Calculated density, transverse speed of sound, Poisson's ratio and shear modulus of crystals of space group R3m that contain tellurium

The density, transverse speed of sound, Poisson's ratio and shear modulus listed here for 12 crystals of space group R3m that contain tellurium are calculated values. We obtained them with SevenNet-l3i5 in SevenNet 0.13.0. Some of the crystals listed exist only on paper. Calculations like these do not show which of them can be made.

```
crystal     density (g/cm³)  transverse speed of sound (km/s)  Poisson's ratio  shear modulus (GPa)
Mg5Te4S               3.443                               2.0            0.324                   13
Sn4TeS7               4.445                               1.9            0.289                   16
Zn5Te4S               5.209                               1.9            0.319                   20
Zn5Hg2TeS6            5.311                               1.8            0.358                   18
Be2Cd3Te5             5.328                               1.6            0.335                   14
Zn4CdTe4Se            5.399                               1.8            0.320                   18
Zn2Cd3Te5             5.463                               1.6            0.329                   14
GeSnTeSe              5.775                               1.6            0.310                   15
GaCdBiTe              6.155                               1.4            0.347                   12
MgPbTeSe              6.409                               1.7            0.300                   20
GaHgSbTe              6.502                               1.4            0.315                   13
ZnHgTeSe              6.530                               1.5            0.337                   15
```

The transverse speed of sound and the density mostly move in opposite directions: a higher transverse speed of sound usually comes with a lower density. MgPbTeSe and Be2Cd3Te5 go against this tendency. MgPbTeSe has the higher transverse speed of sound of the two (1.7 km/s against 1.6 km/s), yet its density (6.409 g/cm³) is higher than that of Be2Cd3Te5 (5.328 g/cm³). Of the crystals listed, ZnHgTeSe has the highest density (6.530 g/cm³) and Mg5Te4S the lowest (3.443 g/cm³).